# Computed formation energy and volume per atom for crystals that contain silicon

For 9 crystals that contain silicon, the table gives the formation energy and volume per atom. The calculations used PBE as implemented in SIESTA 5.4.2. The mean atomic mass is not a calculated result. It follows from the formula.

```json
[
  {"crystal": "LiLa5Si4 (Amm2)", "mean atomic mass (u)": 81.4, "formation energy (eV/atom)": -0.5194, "volume per atom (Å³)": 27.81},
  {"crystal": "Na2ZnSiO4 (Pc)", "mean atomic mass (u)": 25.4, "formation energy (eV/atom)": -2.2170, "volume per atom (Å³)": 12.98},
  {"crystal": "CdSiN2 (R3m)", "mean atomic mass (u)": 42.1, "formation energy (eV/atom)": -0.2102, "volume per atom (Å³)": 12.69},
  {"crystal": "Si2GeSn (P3m1)", "mean atomic mass (u)": 61.9, "formation energy (eV/atom)": 0.1393, "volume per atom (Å³)": 25.34},
  {"crystal": "CoNiIrSi6 (Imm2)", "mean atomic mass (u)": 53.2, "formation energy (eV/atom)": -0.4456, "volume per atom (Å³)": 14.05},
  {"crystal": "LaPt2SiGe (Pmm2)", "mean atomic mass (u)": 126.0, "formation energy (eV/atom)": -1.0124, "volume per atom (Å³)": 19.40},
  {"crystal": "Ti3PdSi2Ge2 (Pm)", "mean atomic mass (u)": 56.4, "formation energy (eV/atom)": -0.3620, "volume per atom (Å³)": 16.38},
  {"crystal": "Cd3SiO (Pm-3m)", "mean atomic mass (u)": 76.3, "formation energy (eV/atom)": 0.0243, "volume per atom (Å³)": 19.54},
  {"crystal": "CoNi2IrSi8 (Cm)", "mean atomic mass (u)": 49.4, "formation energy (eV/atom)": -0.4167, "volume per atom (Å³)": 13.92}
]
```

The volume per atom is largest for LiLa5Si4 and smallest for CdSiN2. Where the mean atomic mass is higher, the volume per atom is usually larger too. For LaPt2SiGe and Si2GeSn the order is not as expected. LaPt2SiGe has a higher mean atomic mass (126.0 u against 61.9 u) and a smaller volume per atom (19.40 Å³ against 25.34 Å³).